Table of Fermi velocity, lattice parameter a and density for crystals of the Cu3Au type

The values in this table are calculated Fermi velocity, lattice parameter a and density for 10 crystals of the Cu3Au type, obtained with LDA as implemented in CP2K. Unlike the other columns, the mean atomic mass follows directly from each formula.

```
crystal  mean Fermi velocity (×10⁵ m/s)  mean atomic mass (u)   a (Å)  density (g/cm³)
La3Sn                             3.644                   134  4.9458             7.35
LaSn3                             6.871                   124  4.7100             7.87
La3Mg                             4.001                   110  5.0344             5.74
Zr3Al                             3.609                    75  4.2884             6.33
Ti3Sn                             2.156                    66  4.0708             6.46
Ti3Ag                             1.652                    63  3.9957             6.55
GaNi3                             2.399                    61  3.4958             9.55
Mn3Ge                             1.964                    59  3.5544             8.78
Ti3Zn                             2.163                    52  3.9175             5.77
AlNi3                             2.349                    51  3.4760             8.03
```

The largest lattice parameter a in the table belongs to La3Mg, at 5.0344 Å, and the smallest to AlNi3, at 3.4760 Å. The mean atomic mass and the lattice parameter a tend to rise together: a higher mean atomic mass usually goes with a larger lattice parameter a.

The tendency does not hold for GaNi3 and Ti3Zn. Although the mean atomic mass of GaNi3, 61 u, is higher than that of Ti3Zn, 52 u, its lattice parameter a of 3.4958 Å is smaller than the 3.9175 Å of Ti3Zn. Of the crystals, 3 contain lanthanum. Their mean lattice parameter a is 4.8967 Å, compared with 3.8284 Å for the remainder.